The table below lists the band gaps of 9 crystals that contain hafnium, calculated with G0W0@PBE in ABINIT 10.8.3. The crystal structures were relaxed beforehand with PBE+D3(BJ), a different method from the one used for these calculations. The mean atomic mass follows from the formula of each crystal, so it is not a calculated result.

```
crystal    structure  band gap (eV)  mean atomic mass (u)
HfSnS4         P-3m1          1.818                    71
HfS2          P6_3mc          1.907                    81
ZrHfSe2S2       P3m1          1.086                    82
ZrHfSe2S2         Pm          1.056                    82
HfSnSe2S2       P3m1          1.323                    87
Hf2SeS3         P3m1          1.242                    89
ZrHfSe3S        P3m1          0.836                    90
HfBrN           Pmmn          3.374                    91
HfAsI           P3m1          1.722                   127
```

Of all crystals in the table, HfBrN has the largest band gap (3.374 eV), and ZrHfSe3S has the smallest band gap (0.836 eV). No clear connection between the mean atomic mass and the band gap can be seen in this table. Averaged over the 5 crystals that contain selenium, the band gap comes to 1.109 eV. The other crystals average 2.205 eV.